**Results for films that contain silicon: ionisation energy and minimum direct gap**

We calculated the ionisation energy and minimum direct gap of 15 films that contain silicon with SCAN, using VASP 6.6.1, and collected the results in this table. For the structures, we relied on a prior relaxation with PBE.

```
crystal         crystal structure                     film  ionisation energy (eV)  minimum direct gap (eV)
Si2N2O(110)                Cmc2_1                   18.9 Å                    6.99                      4.4
SiO2(001)                       –    9 Å, O at the surface                    8.49                      4.0
SiGeO4(001)                P2_1/c                    7.1 Å                    7.59                      3.6
Si5S2O8(001)                    –    9 Å, S at the surface                    7.38                      3.3
Si5Se2O8(001)                   –   9 Å, Se at the surface                    6.76                      2.8
Si5Ge(100)                   Imm2          7.8 Å, H-capped                    4.93                      1.5
SiGe2(100)                  I-4m2          8.0 Å, H-capped                    4.74                      1.4
SiC(11-20)                  P-6m2                   10.8 Å                    5.21                      1.3
Si2Sn(100)                  I-4m2          6.2 Å, H-capped                    4.81                      1.2
Si2Ge3O10(001)                  –   7 Å, Si at the surface                    7.98                      1.0
SiGe(001)                    Pmma         22.4 Å, H-capped                    4.73                      0.9
SiGe2C3(010)                   Cm                    6.4 Å                    4.88                      0.7
Mg2Si(110)                      –  11 Å, Mg at the surface                    4.09                      0.7
SiC2(11-20)                  P3m1                    5.9 Å                    5.20                      0.7
TiPtSi(110)          half-Heusler                   10.4 Å                    4.39                      0.2
```

The largest minimum direct gap in the table belongs to Si2N2O(110), at 4.4 eV, and the smallest minimum direct gap belongs to TiPtSi(110), at 0.2 eV. There is a general tendency here: the minimum direct gap is mostly larger where the ionisation energy is higher. Si2Ge3O10(001) and Si5Se2O8(001) go against the trend. With 7.98 eV against 6.76 eV, Si2Ge3O10(001) has the higher ionisation energy, yet its minimum direct gap of 1.0 eV is smaller than the 2.8 eV of Si5Se2O8(001). On average, the minimum direct gap is 3.2 eV for the 6 crystals that contain oxygen and 1.0 eV for the rest.